Listed below are 11 crystals that contain silicon together with their Young's modulus, density, volume per atom and bulk modulus, as calculated with SevenNet-l3i5 in SevenNet 0.13.0.

| crystal | structure | Young's modulus (GPa) | density (g/cm³) | volume per atom (Å³) | bulk modulus (GPa) |
|---|---|---|---|---|---|
| Li2SiO3 | Cmc2_1 | 117.25 | 2.44 | 10.22 | 72.59 |
| SnSiO4 | C222_1 | 29.46 | 3.33 | 17.49 | 8.50 |
| Be2Si2As3P | Pm | 97.62 | 3.65 | 18.75 | 78.72 |
| ZnAg2SiS4 | Pmn2_1 | 47.47 | 4.24 | 21.40 | 58.74 |
| SiGe3 | P-4m2 | 86.72 | 4.48 | 22.82 | 72.39 |
| SiGeSn2 | P-4m2 | 60.28 | 5.01 | 28.02 | 55.39 |
| HfSiN2O | Cc | 133.31 | 5.43 | 15.34 | 146.40 |
| Co3Pd3Si2 | Pmmm | 167.97 | 8.95 | 12.80 | 183.56 |
| Pt4Si5Ge3 | P-43m | 39.07 | 9.39 | 16.78 | 144.70 |
| Co2Ir2Si3Ge | Pm | 157.38 | 10.26 | 13.34 | 165.46 |
| PdPtSiGe | Pmn2_1 | 81.64 | 10.38 | 16.08 | 135.09 |

In this set, no crystal exceeds SiGeSn2 in volume per atom (28.02 Å³), and none falls below Li2SiO3 (10.22 Å³). The volume per atom and the bulk modulus broadly run against each other: where the volume per atom is larger, the bulk modulus is usually lower. A counterexample is provided by SiGe3 and SnSiO4. With a volume per atom of 22.82 Å³, SiGe3 lies above SnSiO4 at 17.49 Å³, but its bulk modulus, at 72.39 GPa, is higher than the 8.50 GPa found for SnSiO4. The 3 crystals that contain oxygen have a mean volume per atom of 14.35 Å³, the others one of 18.75 Å³.

Whether every crystal listed here can be made is not something these calculations can answer, and some are known only on paper.